# Mean nearest-neighbour distance and Fermi velocity of crystals of space group Pmm2

I ran rev-vdW-DF2 calculations in VASP for 6 crystals of space group Pmm2 and collected their mean nearest-neighbour distance and Fermi velocity in the table below.

| crystal | mean nearest-neighbour distance (Å) | mean Fermi velocity (×10⁵ m/s) |
|---|---|---|
| NbSiSnC | 2.142 | 3.254 |
| TiSiSnC | 2.145 | 2.410 |
| SnPbNF | 2.275 | 4.200 |
| AlGaSbN | 2.151 | 7.396 |
| FeCoPI | 2.248 | 2.870 |
| WMoN2 | 2.173 | 5.416 |

Comparing mean nearest-neighbour distance with Fermi velocity across these crystals gives no recognisable trend. I find the largest mean nearest-neighbour distance for SnPbNF, 2.275 Å, and the smallest mean nearest-neighbour distance for NbSiSnC, 2.142 Å.